## Band gap and density for a set of crystals of three elements

This table holds calculated band gap and density for 6 crystals of three elements. The calculations used MS0 and were run in VASP. The atomic mass column is taken from the formula. It was not calculated.

```
crystal                mean atomic mass (u)  band gap (eV)  density (g/cm³)
Zr3HfO8 (I-42m)                          48          4.756              7.1
Sr2AuSb (Heusler)                       123          0.678              6.7
ZrInAu (half-Heusler)                   134          0.605             10.1
MgSc3O (Pm-3m)                           35          0.000              3.2
LuAuSi (P-6m2)                          133          0.000             12.0
CaCuSb (P6_3/mmc)                        75          0.000              5.3
```

A higher mean atomic mass tends to go with a higher density. This is a tendency, not a strict rule. Compare Sr2AuSb with Zr3HfO8. The mean atomic mass is 123 u for Sr2AuSb and 48 u for Zr3HfO8. The density is 6.7 g/cm³ for Sr2AuSb and 7.1 g/cm³ for Zr3HfO8, so Sr2AuSb has the lower density despite its higher mean atomic mass. The volume per atom of Sr2AuSb is 30.7 Å³, against 11.3 Å³ for Zr3HfO8. This explains why Sr2AuSb is less dense despite its heavier atoms. Density is mean atomic mass over volume per atom.